This entry collects elastic constant C13 and Young's modulus for 17 crystals of space group P6_3/mmc. None of the values is measured: I calculated all of them in UPET 0.3.1 with PET-OMat-S.

```
crystal	C13 (GPa)	Young's modulus (GPa)
Hf4AlN3	119.0	291.39
LiZrTa	48.2	98.62
MoN	216.2	511.88
Nb2AlC	122.8	245.86
Ti2TaAlC2	85.4	295.36
CrNiGe	48.0	172.47
CaLi2	8.5	10.55
HfNb4C3	115.2	188.30
Nb2PbC	91.8	180.98
La2Sn	22.9	53.17
LaZnSi	42.9	130.90
Pt2Bi3	76.5	55.60
Na3As	5.6	31.05
MoB2	176.6	525.84
ScReC2	141.8	415.49
WMo2N3	217.3	543.64
Na2SnPb	9.4	11.04
```

- A higher elastic constant C13 mostly goes with a higher Young's modulus in this table.
- Nb2AlC has a higher elastic constant C13 than Ti2TaAlC2 (122.8 GPa against 85.4 GPa), yet its Young's modulus is lower: 245.86 GPa against 295.36 GPa.
- The 3 crystals that contain molybdenum have a mean Young's modulus of 527.12 GPa. The others average 155.77 GPa.
- I find the highest Young's modulus for WMo2N3 and the lowest for CaLi2, at 543.64 GPa and 10.55 GPa respectively.